### Table of change in volume per atom, maximum gap near the Fermi level and substitution energy for point defects in crystals that contain scandium

The table below lists the change in volume per atom, maximum gap near the Fermi level and substitution energy of 17 point defects in crystals that contain scandium. All values were calculated with PBE in the unnamed code.

| crystal | crystal structure | defect | change in volume (%) | max. gap near the Fermi level (eV) | substitution energy (eV) |
|---|---|---|---|---|---|
| Y2ScAlN4 | R-3m | O-doped, cell of 32 atoms | -0.22 | 0.4 | -3.1 |
| YSc5In2N8 | R3m | S-doped, cell of 48 atoms | 2.18 | 0.7 | 0.6 |
| Sc7InN8 | C2/m | Y-doped, cell of 48 atoms | 1.25 | 0.4 | 0.7 |
| ScAlIn2N4 | P2/m | Sn-doped, −1% biaxial strain in the (001) plane, cell of 32 atoms | 0.66 | 0.9 | 0.9 |
| YScTa2O8 | P2 | Zr-doped, cell of 48 atoms | 0.20 | 4.1 | 1.8 |
| Sc3GaO6 | R-3 | Zr-doped, cell of 40 atoms | 0.93 | 4.1 | 1.9 |
| ScGa2N3 | P6_3mc | C-doped, cell of 48 atoms | 0.46 | 1.2 | 3.3 |
| Ba2ScTaO6 | P4/mmm | Cl-doped, cell of 40 atoms | 2.81 | 1.5 | 3.4 |
| Sc2InN3 | Immm | C-doped, cell of 30 atoms | 0.80 | 1.0 | 3.5 |
| Sc4AlInN6 | C2 | C-doped, cell of 48 atoms | 0.51 | 0.9 | 3.6 |
| Sc3InN4 | Pmm2 | Mn-doped, +2% biaxial strain in the (001) plane, cell of 32 atoms | -0.66 | 0.6 | 3.8 |
| ScN | P6_3/mmc | C-doped, cell of 32 atoms | 0.78 | 0.3 | 4.0 |
| ScAlGa2N4 | P-42m | Sn-doped, cell of 32 atoms | 3.39 | 2.0 | 4.3 |
| ScAlN2 | P-3m1 | Sn-doped, cell of 48 atoms | 0.30 | 0.5 | 5.3 |
| Sc2O3 | R-3c | N-doped, cell of 40 atoms | 0.57 | 2.7 | 5.5 |
| ScAlO3 | R32 | N-doped, cell of 40 atoms | 0.58 | 3.0 | 5.6 |
| ScAlMgO4 | R3m | Pb-doped, cell of 28 atoms | 6.50 | 2.2 | 7.4 |

At the top end, the change in volume per atom of Pb-doped ScAlMgO4 was 6.50 %. At the bottom end was Mn-doped Sc3InN4, with a change in volume per atom of -0.66 %. No clear relation between maximum gap near the Fermi level and change in volume per atom could be seen in this table.

All defects were treated as neutral. Their energies referred to atoms exchanged with the pure elements.